Sheets that contain aluminium: in-plane Young's modulus and ionisation energy

Calculations with PBEsol in GPAW 26.7.0 gave the in-plane Young's modulus and ionisation energy shown here for 13 sheets that contain aluminium.

| crystal | in-plane Young's modulus (N/m) | ionisation energy (eV) |
|---|---|---|
| Li3AlGa2S6 | 40.06 | 7.00 |
| Al2SeS | 75.74 | 5.99 |
| Al2TeSe | 62.40 | 5.58 |
| AlN | 111.44 | 5.42 |
| AlP | 56.15 | 5.41 |
| Al3BP4 | 68.62 | 5.36 |
| CaAl2S4 | 95.47 | 5.35 |
| MgAl2S4 | 109.46 | 5.34 |
| AlBP2 | 81.87 | 5.31 |
| AlBAs2 | 72.52 | 5.16 |
| ZnAl2S4 | 116.46 | 5.09 |
| AlBSb2 | 57.22 | 4.88 |
| Al3P2N | 68.08 | 4.82 |

No clear relation between in-plane Young's modulus and ionisation energy is seen in this table. Of all entries, ZnAl2S4 has the highest in-plane Young's modulus, 116.46 N/m, and Li3AlGa2S6 the lowest in-plane Young's modulus, 40.06 N/m.